Results for sheets that contain sulfur: electron affinity and ionisation energy

Here you'll find 6 sheets that contain sulfur. For each, the electron affinity and ionisation energy were calculated with PBE+D2 in Quantum ESPRESSO. Before these calculations, all structures had been relaxed with PBE+D3(BJ).

```
crystal      form  electron affinity (eV)  ionisation energy (eV)
SnS2     3 layers                   5.314                    6.66
In2SeS   2 layers                   4.808                    5.97
GaInS2   2 layers                   4.689                    6.23
GeS2     4 layers                   4.504                    5.63
MoS2     5 layers                   4.364                    5.24
As2S3    2 layers                   3.585                    5.52
```

There is a general tendency here: the electron affinity is mostly larger where the ionisation energy is higher. Compare GaInS2 with In2SeS. Although the ionisation energy of GaInS2 is higher (6.23 eV against 5.97 eV), its electron affinity is smaller, at 4.689 eV against 4.808 eV. The highest ionisation energy in the table belongs to SnS2, at 6.66 eV, and the lowest ionisation energy belongs to MoS2, at 5.24 eV.